Elastic constant C33, linear thermal expansion coefficient at 300 K and entropy at 298 K in crystals of space group P4/mmm that contain rhodium

The table below lists the elastic constant C33, linear thermal expansion coefficient at 300 K and entropy at 298 K of 6 crystals of space group P4/mmm that contain rhodium, all of which I calculated with PBEsol in Quantum ESPRESSO.

\begin{tabular}{lrrr}
\hline
crystal & C33 (GPa) & linear thermal expansion at 300 K (×10⁻⁶/K) & entropy at 298 K (J/(K·mol of atoms)) \\
\hline
VRh & 407 & 9 & 32.28 \\
AlCuRh2 & 293 & 9 & 28.87 \\
Al2RhIr & 326 & 8 & 26.14 \\
NbRh & 406 & 8 & 34.61 \\
Al2CuRh & 206 & 12 & 28.25 \\
Al2NiRh & 245 & 10 & 25.84 \\
\hline
\end{tabular}

I see a general tendency for the elastic constant C33 to be lower in crystals whose linear thermal expansion coefficient at 300 K is larger. VRh has a larger linear thermal expansion coefficient at 300 K than Al2RhIr (9 ×10⁻⁶/K against 8 ×10⁻⁶/K), yet its elastic constant C33 is higher: 407 GPa against 326 GPa. I find the highest elastic constant C33 for VRh and the lowest for Al2CuRh, at 407 GPa and 206 GPa respectively.